Let us work through a set of 7 crystals that contain potassium. Their volume per atom, maximum zone-centre phonon frequency without LO shift, shear modulus and elastic constant C12 were calculated with SevenNet 0.13.0 at the SevenNet-0 level and are listed below.

```
crystal        structure  volume per atom (Å³)  max. phonon at Γ, no LO shift (cm⁻¹)  shear modulus (GPa)  C12 (GPa)
Rb3K3Cu2O2         P-4m2                33.399                                   254                 10.4      10.96
K6IBrO2           P4/mmm                30.204                                   300                 12.9       9.67
KInPt       half-Heusler                27.909                                   157                 19.0      21.31
KVS2                 R3m                20.840                                   298                 22.4      39.86
K2NiAgF6           Fm-3m                15.167                                   387                 14.0      54.32
KMnCuN2            P-4m2                14.524                                   450                 17.1      52.72
K2NbBiO6          P4/mmm                14.443                                   616                 78.6      36.41
```

Comparing the columns, crystals with a larger volume per atom mostly have a lower elastic constant C12. Compare K2NiAgF6 and K2NbBiO6. K2NiAgF6 has the larger volume per atom, 15.167 Å³ against 14.443 Å³. But its elastic constant C12, 54.32 GPa, is higher than the 36.41 GPa of K2NbBiO6.

Splitting the table helps here. The 3 crystals that contain oxygen average 19.01 GPa in elastic constant C12, while the rest average 42.05 GPa. Reading down the elastic constant C12 column, K2NiAgF6 has the highest value at 54.32 GPa, and K6IBrO2 has the lowest at 9.67 GPa.